Crystals of space group Cm and their effective hole mass and minimum direct gap

Below you'll find the effective hole mass and minimum direct gap of 7 crystals of space group Cm. Everything was calculated in tblite at the GFN1-xTB level. For the structures, we started from ones relaxed with PBE+D3(BJ). The mean atomic mass follows directly from the chemical formula, so no calculation was needed for it.

| crystal | hole mass (mₑ) | minimum direct gap (eV) | mean atomic mass (u) |
|---|---|---|---|
| WMoSe3S | 1.407 | 1.49 | 91.46 |
| W4Se7S | 1.155 | 1.58 | 110.02 |
| WMo3Se3S5 | 1.427 | 1.67 | 72.41 |
| W3MoSe2S6 | 1.294 | 1.87 | 83.15 |
| WMo2Se2S4 | 1.256 | 1.90 | 73.55 |
| W4SeS7 | 1.121 | 1.96 | 86.56 |
| W2MoSeS5 | 1.072 | 2.10 | 78.10 |

Of all the crystals listed, W2MoSeS5 comes out with the largest minimum direct gap, 2.10 eV, while WMoSe3S has the smallest, 1.49 eV. Crystals with a larger effective hole mass mostly have a smaller minimum direct gap. It doesn't hold for W3MoSe2S6 compared with W4Se7S. Its effective hole mass is larger (1.294 mₑ against 1.155 mₑ), yet its minimum direct gap, at 1.87 eV, is larger than that of W4Se7S, at 1.58 eV.